### Table of minimum optical phonon frequency and lattice parameter a for crystals with the half-Heusler structure

The minimum optical phonon frequency and lattice parameter a of 10 crystals with the half-Heusler structure were calculated with CHGNet 0.3.0, using the chgnet package, and are collected in the table.

| crystal | min. optical phonon at Γ (cm⁻¹) | a (Å) |
|---|---|---|
| LuPtBi | 75 | 6.679 |
| LuPtSb | 86 | 6.532 |
| LiZnAs | 53 | 5.978 |
| YPtBi | 73 | 6.764 |
| GdPtBi | 71 | 6.803 |
| ScPtSb | 63 | 6.411 |
| LiZnN | 253 | 4.925 |
| GdPtSb | 85 | 6.662 |
| YPtSb | 99 | 6.622 |
| LaPtBi | 81 | 6.968 |

The extremes of minimum optical phonon frequency are LiZnN with 253 cm⁻¹ and LiZnAs with 53 cm⁻¹. No consistent trend connects the lattice parameter a with the minimum optical phonon frequency in the table.